Results for crystals that contain tungsten: formation energy and mean nearest-neighbour distance

The table lists the calculated formation energy and mean nearest-neighbour distance of 11 crystals that contain tungsten. All values were obtained with r2SCAN in VASP 6.6.1.

| crystal | formation energy (eV/atom) | mean nearest-neighbour distance (Å) |
|---|---|---|
| Sr2CoWO6 (Fm-3m) | -2.622 | 2.109 |
| Zr2WMoN4 (P-6m2) | -0.986 | 2.105 |
| Ta5WN3 (Cm) | -0.877 | 2.126 |
| Ti3Al2W3C4 (P-3m1) | -0.560 | 2.226 |
| NbW4MoSi8Ge4 (Amm2) | -0.202 | 2.624 |
| TaRuWMo (F-43m) | -0.104 | 2.729 |
| TaW6 (C2/m) | -0.050 | 2.735 |
| NbW4 (I4/mmm) | -0.050 | 2.751 |
| Nb3W (R-3m) | -0.019 | 2.820 |
| W3Mo5 (C2) | 0.000 | 2.733 |
| WAs2 (I4/mcm) | 0.154 | 2.557 |

- The formation energy is highest for WAs2 (0.154 eV/atom) and lowest for Sr2CoWO6 (-2.622 eV/atom).
- The mean nearest-neighbour distances and formation energies in the table are broadly correlated: crystals with a larger mean nearest-neighbour distance mostly show a higher formation energy.
- An exception to this trend is TaW6: its mean nearest-neighbour distance is larger than that of WAs2 (2.735 Å vs 2.557 Å), yet its formation energy is lower (-0.050 eV/atom vs 0.154 eV/atom).
- Sr2CoWO6 and Ta5WN3 have nearly the same mean nearest-neighbour distance (2.109 Å and 2.126 Å), but their formation energies differ clearly (-2.622 eV/atom and -0.877 eV/atom).